Crystals of space group Pmm2 that contain aluminium: formation energy, mean nearest-neighbour distance and density

We report calculated formation energy, mean nearest-neighbour distance and density for 13 crystals of space group Pmm2 that contain aluminium. Calculations used PBE in VASP 6.6.1.

```
crystal,formation energy (eV/atom),mean nearest-neighbour distance (Å),density (g/cm³)
Al2Cd3Pt3,-0.365,2.59,11.042
LuTiNbAl,0.006,2.91,7.214
AlInBiAs,-0.102,2.65,5.678
AlGa3Sb2N2,-0.016,2.18,5.484
YScAl2Ga2N6,-0.873,2.09,5.366
LiAlSn2O6,-1.744,1.97,4.841
CsLaAl2Ge2,-0.196,2.82,4.669
AlBSbAs,0.166,2.31,4.584
RbLaAl2Ge2,-0.267,2.80,4.413
Al3BSb2As2,-0.028,2.46,4.196
Ti2NbAl5,-0.392,2.76,4.161
KLaAl2Ge2,-0.326,2.78,4.089
Al3Sb3AsP5,-0.010,2.46,3.746
```

The highest density is found for Al2Cd3Pt3, the lowest density for Al3Sb3AsP5. Within this table, mean nearest-neighbour distance does not follow density in any evident way. For KLaAl2Ge2 4.089 g/cm³, RbLaAl2Ge2 4.413 g/cm³, CsLaAl2Ge2 4.669 g/cm³, where a single element is replaced by its heavier homologue, the density rises at every step.

The densities reported here are likely slightly low, since PBE usually gives volumes slightly above measured ones.